Table of density, minimum optical phonon frequency and maximum zone-centre phonon frequency without LO shift for crystals that contain copper

For each of 16 crystals that contain copper, the table records the density, minimum optical phonon frequency and maximum zone-centre phonon frequency without LO shift as calculated with PBEsol in GPAW 26.7.0.

```
crystal             density (g/cm³)  min. optical phonon at Γ (cm⁻¹)  max. phonon at Γ, no LO shift (cm⁻¹)
Ti3Cu (Cu3Au type)             5.71                           149.89                                275.16
AlCuPt (Imm2)                 11.76                           123.41                                286.14
Al4CuRu (P4/mmm)               4.59                           126.99                                316.11
CuAgPd2 (Heusler)             11.04                           144.19                                206.22
InCuSeS (P3m1)                 5.31                            35.61                                277.19
CuW (P4/mmm)                  15.09                           154.47                                245.86
CuRu (P4/mmm)                 10.83                           162.53                                257.10
Cu3N (ReO3 type)               6.26                            89.14                                677.76
GaCuHg2Se4 (I-4)               7.03                            29.96                                244.73
TiAl2Cu (P3m1)                 4.60                            76.11                                323.13
Cu2RuMo (P4/mmm)              10.38                           112.34                                258.40
TiAlCuAg (P4mm)                6.92                           119.22                                309.71
MgCu2SeS2 (I-4m2)              4.14                            75.30                                346.14
NaMgCuTe2 (P-4m2)              4.48                            42.79                                288.01
CuAu2Sn (Heusler)             13.78                            81.14                                128.11
AlGaCu2Se4 (I-4)               5.20                            61.23                                343.24
```

In this table the highest density belongs to CuW (15.09 g/cm³) and the lowest to MgCu2SeS2 (4.14 g/cm³). There is a general tendency for the density to be lower in crystals with a higher maximum zone-centre phonon frequency without LO shift. One exception is Cu3N: its maximum zone-centre phonon frequency without LO shift of 677.76 cm⁻¹ is higher than the 288.01 cm⁻¹ of NaMgCuTe2, but its density, 6.26 g/cm³, is higher than that of NaMgCuTe2, 4.48 g/cm³. Another exception concerns AlCuPt and GaCuHg2Se4. Of the two, AlCuPt has the higher maximum zone-centre phonon frequency without LO shift, 286.14 cm⁻¹ as opposed to 244.73 cm⁻¹, whereas its density is higher: 11.76 g/cm³ for AlCuPt and 7.03 g/cm³ for GaCuHg2Se4. The maximum zone-centre phonon frequencies without LO shift of AlCuPt and NaMgCuTe2, 286.14 cm⁻¹ and 288.01 cm⁻¹, are nearly equal, whereas their densities, 11.76 g/cm³ and 4.48 g/cm³, are distinctly apart.